The numbers in this table are calculated, not measured: volume per atom and density for 14 crystals that contain nitrogen, from CHGNet 0.3.0+D3(BJ) runs in the chgnet package. Mean atomic mass is worked out from the formula, not computed in the runs.

| crystal | mean atomic mass (u) | volume per atom (Å³) | density (g/cm³) |
|---|---|---|---|
| H4CN2O (Pnma) | 7.5 | 7.9 | 1.57 |
| MgSiN2 (Pna2_1) | 20.1 | 10.6 | 3.16 |
| AlN (zinc blende) | 20.5 | 10.4 | 3.26 |
| AlN (wurtzite) | 20.5 | 10.4 | 3.27 |
| ScAl3N4 (P-43m) | 22.7 | 11.3 | 3.34 |
| ScB3N4 (P-43m) | 16.7 | 7.8 | 3.53 |
| ZrNCl (Pmmn) | 46.9 | 19.8 | 3.93 |
| Al5InN6 (P3m1) | 27.8 | 11.2 | 4.12 |
| Sc2GaN3 (P3m1) | 33.6 | 13.3 | 4.19 |
| ScGa2N3 (P6_3mc) | 37.7 | 12.4 | 5.07 |
| ScAlGaN3 (I4mm) | 30.6 | 9.7 | 5.22 |
| ScGa3N4 (P-43m) | 38.8 | 12.2 | 5.29 |
| Sn3N4 (P6_3/m) | 58.9 | 17.0 | 5.76 |
| Ga3AlN4 (Pm-3m) | 36.5 | 9.3 | 6.54 |

Roughly speaking, density follows mean atomic mass: a higher mean atomic mass mostly goes with a higher density. Compare ZrNCl with ScAlGaN3: mean atomic mass is 46.9 u and 30.6 u, density is 3.93 g/cm³ and 5.22 g/cm³. So ZrNCl has the higher mean atomic mass but the lower density. Although the atoms of ZrNCl are heavier on average than those of ScAlGaN3, ZrNCl is the less dense one. Its volume per atom is 19.8 Å³ compared with 9.7 Å³, and that more than makes up for the extra mass. The density of Ga3AlN4 is highest in the table at 6.54 g/cm³, while that of H4CN2O is lowest at 1.57 g/cm³. Down the group the density goes back and forth, as ScB3N4 3.53 g/cm³, ScAl3N4 3.34 g/cm³, ScGa3N4 5.29 g/cm³ shows. Among the crystals, 5 contain gallium. Their mean density is 5.26 g/cm³, against 3.55 g/cm³ for the remaining ones.